This table collects calculated lattice parameter c and band gap for 8 crystals with the wurtzite structure, obtained with rVV10 in Quantum ESPRESSO.

```
crystal,c (Å),band gap (eV)
GaAs,6.6943,0.00
GaSb,7.2377,0.00
MoN,6.2705,0.00
HgSe,7.2843,0.00
ZnSe,6.6833,0.92
AlAs,6.6930,1.53
GaN,5.2748,1.54
SiC,5.1107,2.49
```

Almost the same band gap (1.53 eV for AlAs, 1.54 eV for GaN) goes with a clearly different lattice parameter c (6.6930 Å against 5.2748 Å). As a tendency, band gap and lattice parameter c move in opposite directions across these crystals. AlAs has a larger band gap than MoN (1.53 eV against 0.00 eV), yet its lattice parameter c is larger: 6.6930 Å against 6.2705 Å.